**Band gap and mean nearest-neighbour distance across films that contain sulfur**

For 6 films that contain sulfur, the band gap and mean nearest-neighbour distance given below were calculated at the PBE level using VASP.

| crystal | crystal structure | film | band gap (eV) | mean nearest-neighbour distance (Å) |
|---|---|---|---|---|
| Ag2SO4(001) | Fddd | 12.3 Å | 1.4 | 1.721 |
| ZnHg2SeS2(11-20) | P3m1 | 6.2 Å | 1.2 | 2.453 |
| MgHg4S5(11-20) | R3m | 8.4 Å | 1.0 | 2.483 |
| Pb2TeS(110) | P4/mmm | 12.6 Å | 0.7 | 2.913 |
| ReTeS(001) | F-43m | 10.2 Å | 0.0 | 2.475 |
| Sr3La3S2I10(001) | – | 9 Å, S at the surface | 0.0 | 3.106 |

As a rule, though not without exception, the crystals with a larger band gap show a smaller mean nearest-neighbour distance. Pb2TeS(110) and ReTeS(001) run against this tendency. The band gap of Pb2TeS(110) is larger (0.7 eV against 0.0 eV), yet its mean nearest-neighbour distance is larger (2.913 Å against 2.475 Å).